# On the band gaps of crystals of space group P-3m1

Calculations with VASP at the HSEsol level furnish the band gaps of the 9 crystals of space group P-3m1 collected in the following table. The geometries used here are those obtained from an earlier relaxation with PBEsol. The mean atomic mass is not a result of the calculations but follows directly from the chemical formula.

| crystal | band gap (eV) | mean atomic mass (u) |
|---|---|---|
| Sc2O3 | 5.17 | 28 |
| ScIn2Cu3O6 | 1.84 | 47 |
| ScAl2BiO6 | 2.95 | 40 |
| BaCd2P2 | 1.53 | 85 |
| MnCrTe2 | 0.00 | 91 |
| Cs2PtC2 | 1.82 | 97 |
| BaZn2P2 | 1.11 | 66 |
| Sr3SO2 | 3.19 | 54 |
| BaHg2P2 | 0.00 | 120 |

No monotonic trend in band gap is seen in the series BaZn2P2 1.11 eV, BaCd2P2 1.53 eV, BaHg2P2 0.00 eV, although only one element changes, moving down its group. A larger band gap tends to go with a lower mean atomic mass in this table. The tendency does not hold for Cs2PtC2 and BaZn2P2. Although the band gap of Cs2PtC2 is larger (1.82 eV as against 1.11 eV), its mean atomic mass of 97 u is higher than the 66 u of BaZn2P2. The 4 crystals that contain oxygen have a mean band gap of 3.29 eV, the remainder one of 0.89 eV. ScIn2Cu3O6 and Cs2PtC2 have almost the same band gap (1.84 eV and 1.82 eV), but clearly different mean atomic masses: 47 u and 97 u.